Band gap and surface energy of films that contain cadmium

We calculated the band gap and surface energy of 12 films that contain cadmium with LDA. The calculations were run in GPAW. The results are in the table.

```
crystal          crystal structure    film  band gap (eV)  surface energy (J/m²)
Mg2CdO3(10-10)               P-3m1   5.3 Å           0.00                   2.51
ZnCdO2(11-20)                  R3m  10.0 Å           0.65                   0.88
CdO(001)                 rock salt   7.0 Å           0.00                   0.85
ZnCdPF(11-20)                P-6m2   6.1 Å           0.95                   0.51
CdS(001)                 rock salt   8.1 Å           0.00                   0.50
CdSb(100)                     Pbca  12.8 Å           0.56                   0.48
Zn2CdSe3(11-20)               P3m1   8.1 Å           1.62                   0.44
ZnCd2Te2Se(010)               Imm2   6.5 Å           1.06                   0.43
ZnCd2Te2S(010)                Imm2   4.3 Å           1.19                   0.36
CdTe(110)              zinc blende  11.3 Å           1.23                   0.36
CdSe(10-10)               wurtzite   3.7 Å           1.64                   0.35
Cd2TeS(11-20)                 P3m1   8.6 Å           1.48                   0.30
```

The surface energy and the band gap tend to move in opposite directions. A crystal with a higher surface energy usually has a smaller band gap. ZnCdO2(11-20) and CdS(001) go against this trend. The surface energy of ZnCdO2(11-20) is higher (0.88 J/m² against 0.50 J/m²). But its band gap is larger (0.65 eV against 0.00 eV).